Exercise: comparing band gaps across crystals of space group P3m1

Using WC as implemented in GPAW 26.7.0, the band gaps were calculated for 8 crystals of space group P3m1. The results are shown below. The structures were not relaxed with the same method: that step was done earlier with r2SCAN. No calculation is needed for the mean atomic mass, which is determined by the formula alone.

| crystal | band gap (eV) | mean atomic mass (u) |
|---|---|---|
| Ga3InP4 | 0.8 | 56 |
| Ge2Pb5C3 | 0.0 | 122 |
| AlGa2As2P | 1.0 | 58 |
| AlBN2 | 4.1 | 16 |
| TiNbWC3 | 0.0 | 60 |
| ZrNbWC3 | 0.0 | 67 |
| HfNbWC3 | 0.0 | 82 |
| GaIn5P6 | 0.4 | 69 |

If we order the crystals by mean atomic mass, the band gap mostly falls along the list. Check GaIn5P6 and TiNbWC3 for yourself. GaIn5P6 has the higher mean atomic mass (69 u, against 60 u for TiNbWC3), yet its band gap (0.4 eV) is larger than that of TiNbWC3 (0.0 eV). Of the crystals in the table, 4 contain carbon. Their mean band gap is 0.0 eV, compared with 1.6 eV for all the others.